**Gallium interstitials: defect formation energy and density of states near the Fermi level**

Below are defect formation energy and density of states near the Fermi level of 11 gallium interstitials. All values were calculated in VASP 6.6.1 with PBE.

| crystal | crystal structure | defect | defect formation energy (eV) | DOS within 0.4 eV of the Fermi level (states/eV per atom) |
|---|---|---|---|---|
| Sr2GaIn2Pb | P3m1 | Ga interstitial, cell of 25 atoms | 0.128 | 0.39 |
| Sc2GaBi3 | P-6m2 | Ga interstitial, cell of 25 atoms | 0.337 | 0.57 |
| GaIn3Pt2 | P-4m2 | Ga interstitial, cell of 25 atoms | 1.113 | 0.40 |
| Ga3InSb2As2 | Pm | Ga interstitial, cell of 33 atoms | 1.180 | 0.12 |
| GaBBi2 | P3m1 | Ga interstitial, cell of 37 atoms | 1.244 | 0.28 |
| Ga3Sb2As | P3m1 | Ga interstitial, cell of 25 atoms | 1.496 | 0.13 |
| Al5Ga2 | R-3m | Ga interstitial, cell of 29 atoms | 1.549 | 0.36 |
| MnGa4 | Im-3m | Ga interstitial, cell of 31 atoms | 1.588 | 0.40 |
| Ga2CO | P3m1 | Ga interstitial, cell of 37 atoms | 1.970 | 0.07 |
| GaInAsN | R3m | Ga interstitial, −1% biaxial strain in the (0001) plane, cell of 29 atoms | 2.645 | 0.11 |
| Hf2Ga | I4/mcm | Ga interstitial, cell of 25 atoms | 3.072 | 0.78 |

- Of all entries, the Ga interstitial in Hf2Ga has the highest density of states near the Fermi level and the Ga interstitial in Ga2CO the lowest density of states near the Fermi level, at 0.78 states/eV per atom and 0.07 states/eV per atom.
- No clear link between density of states near the Fermi level and defect formation energy appears in these data.
- Averaged over the 3 crystals that contain arsenic, the density of states near the Fermi level is 0.12 states/eV per atom. Over the others it is 0.41 states/eV per atom.

Only neutral defects are considered, and atoms are exchanged with the pure elements.